**Calculated substitution energy and maximum atomic spin moment of nitrogen-doped crystals that contain oxygen**

We calculate the substitution energy and maximum atomic spin moment of 9 nitrogen-doped crystals that contain oxygen with PBE, using VASP 6.6.1, and collect the results in the table below.

\begin{tabular}{lrrrr}
\hline
crystal & crystal structure & defect & substitution energy (eV) & max. spin moment of an atom (μB) \\
\hline
LaHO & P4/nmm & N-doped, cell of 24 atoms & 5.6 & 0.421 \\
La2O3 & P6/mmm & N-doped, cell of 30 atoms & 5.4 & 0.511 \\
KNbO3 & P4mm & N-doped, cell of 40 atoms & 5.3 & 0.424 \\
ZrTiPb2O6 & P4mm & N-doped, cell of 40 atoms & 5.2 & 0.405 \\
TiO2 & I4\_1/amd & N-doped, +2.4\% biaxial strain in the (001) plane, cell of 30 atoms & 5.0 & 0.477 \\
Zr2TiGeO8 & Pmmm & N-doped, cell of 36 atoms & 4.4 & 0.585 \\
SiSn3O8 & Cmmm & N-doped, cell of 24 atoms & 4.3 & 0.575 \\
Sr2MgReO6 & Fm-3m & N-doped, cell of 40 atoms & 2.9 & 0.580 \\
Ti3WO8 & Cmmm & N-doped, cell of 24 atoms & 2.7 & 0.000 \\
\hline
\end{tabular}

In this table the maximum atomic spin moment and the substitution energy show no clear relation.